## Density of states near the Fermi level, maximum atomic spin moment and degree of spin polarisation near the Fermi level of crystals of three elements

Calculations with SCAN in VASP 6.6.1 provided the density of states near the Fermi level, maximum atomic spin moment and degree of spin polarisation near the Fermi level of the 10 crystals of three elements in the table. Structural relaxation was carried out beforehand with PBEsol. Unlike the other columns, the mean atomic mass was derived from the formula.

| crystal | mean atomic mass (u) | DOS within 0.2 eV of the Fermi level (states/eV per atom) | max. spin moment of an atom (μB) | degree of spin polarisation (%) |
|---|---|---|---|---|
| AlFe2B2 (Cmmm) | 32 | 0.19 | 1.55 | 27.1 |
| Fe2GeO (Cmmm) | 50 | 0.47 | 2.87 | 37.1 |
| CeRu2Si2 (I4/mmm) | 80 | 0.80 | 0.72 | 37.9 |
| Mn3Co3Sn2 (P4mm) | 72 | 0.79 | 3.26 | 45.5 |
| MnNi5Pt2 (Cmmm) | 92 | 0.69 | 3.73 | 46.0 |
| FeNiB (Ima2) | 42 | 0.51 | 2.48 | 58.8 |
| FeCoPt2 (R-3m) | 126 | 0.82 | 3.08 | 59.8 |
| CoNiPd2 (P-6m2) | 83 | 0.87 | 2.15 | 71.0 |
| TiNbO4 (I-4m2) | 34 | 0.45 | 0.46 | 72.6 |
| K2MoCl6 (Fm-3m) | 43 | 0.55 | 1.79 | 100.0 |

Among the listed crystals, the density of states near the Fermi level is highest for CoNiPd2 (0.87 states/eV per atom) and lowest for AlFe2B2 (0.19 states/eV per atom). For most pairs of crystals in the table, the one with the higher density of states near the Fermi level also has the higher mean atomic mass. An exception is CeRu2Si2: its density of states near the Fermi level is higher than that of MnNi5Pt2 (0.80 states/eV per atom against 0.69 states/eV per atom), yet its mean atomic mass is lower (80 u against 92 u). The 3 crystals that contain cobalt have a mean density of states near the Fermi level of 0.83 states/eV per atom, compared with 0.52 states/eV per atom for the others.